Band gap, density and mean nearest-neighbour distance of crystals that contain selenium

Calculated values of band gap, density and mean nearest-neighbour distance for 14 crystals that contain selenium are collected in the table. The calculations used r2SCAN+rVV10 in the unnamed code. Mean atomic masses are taken from the formula and are not results of the calculations.

| crystal | band gap (eV) | mean atomic mass (u) | density (g/cm³) | mean nearest-neighbour distance (Å) |
|---|---|---|---|---|
| PtSeO (P3m1) | 0.2 | 96.7 | 10.7 | 2.27 |
| NiSe2 (Pbca) | 0.0 | 72.2 | 7.0 | 2.44 |
| NbMoSeS3 (Pm) | 0.0 | 60.7 | 5.2 | 2.44 |
| Ga4TeSe2S (P3m1) | 1.1 | 74.6 | 4.9 | 2.45 |
| Zn6SeS5 (C2/m) | 0.0 | 52.6 | 5.3 | 2.49 |
| HfSe3 (P2_1/m) | 0.5 | 103.9 | 7.3 | 2.53 |
| Hf4Se3S5 (Cm) | 1.1 | 92.6 | 6.5 | 2.57 |
| TiSe (NiAs type) | 0.0 | 63.4 | 6.2 | 2.59 |
| NbSe2 (CdI2 type) | 0.0 | 83.6 | 6.3 | 2.60 |
| Hf2TiSe6 (P-3m1) | 0.2 | 97.6 | 6.7 | 2.63 |
| GePb3Se4 (R-3m) | 0.0 | 126.3 | 7.0 | 2.67 |
| Hf3SnSe8 (P-3m1) | 0.0 | 107.2 | 6.9 | 2.68 |
| Sb2TeSeS (P2/m) | 0.7 | 96.4 | 5.7 | 2.79 |
| Pb2SeS (R-3m) | 0.6 | 131.4 | 7.9 | 3.00 |

In most cases, the mean atomic mass is higher where the density is higher. Against the trend, the mean atomic mass of NiSe2 (72.2 u) is lower than that of Sb2TeSeS (96.4 u), even though the density of NiSe2 is higher, 7.0 g/cm³ against 5.7 g/cm³. Comparing volumes per atom, 28.0 Å³ for Sb2TeSeS and 17.0 Å³ for NiSe2, shows why Sb2TeSeS is the less dense crystal despite its heavier atoms. Density is mean atomic mass divided by volume per atom, and here the volume difference wins. In PtSeO versus GePb3Se4 the tendency breaks down too. Although PtSeO has the higher density, at 10.7 g/cm³ against 7.0 g/cm³, the mean atomic mass of PtSeO (96.7 u) is lower than that of GePb3Se4 (126.3 u). Although its atoms are heavier, GePb3Se4 is the less dense of the two because they take up more room: a volume per atom of 29.9 Å³ against 15.0 Å³ for PtSeO. Density is the mean atomic mass divided by the volume per atom, so the extra room outweighs the extra mass. The 6 crystals that contain sulfur have a mean density of 5.9 g/cm³, the others one of 7.3 g/cm³. With 10.7 g/cm³, PtSeO has the highest density in the table, while Ga4TeSe2S has the lowest, 4.9 g/cm³.